This table gathers 8 films that contain silver and gives the surface energy and mean nearest-neighbour distance of each, as CHGNet 0.3.0 predicts them in the chgnet package.

| crystal | crystal structure | film | surface energy (J/m²) | mean nearest-neighbour distance (Å) |
|---|---|---|---|---|
| Ag3Sn(100) | Pmmn | 7.2 Å | 0.30 | 2.958 |
| PrAg2Si2(100) | I4/mmm | 4.2 Å | 0.68 | 2.583 |
| Cs2GaAgF6(110) | Fm-3m | 12.7 Å | 0.23 | 2.189 |
| Ti4CuAg(110) | P4/mmm | 6.2 Å | 1.15 | 2.684 |
| AgRu(11-20) | R-3m | 6.8 Å | 1.07 | 2.615 |
| CoAg(11-20) | WC type | 5.4 Å | 0.69 | 2.472 |
| MgAg3(111) | Cu3Au type | 7.2 Å | 0.37 | 2.913 |
| CrAg2O2(10-10) | P-3m1 | 7.6 Å | 0.73 | 2.081 |

Ti4CuAg(110) has the highest surface energy in the table, 1.15 J/m², while Cs2GaAgF6(110) has the lowest, 0.23 J/m². In these crystals, the mean nearest-neighbour distance does not follow the surface energy in any clear way.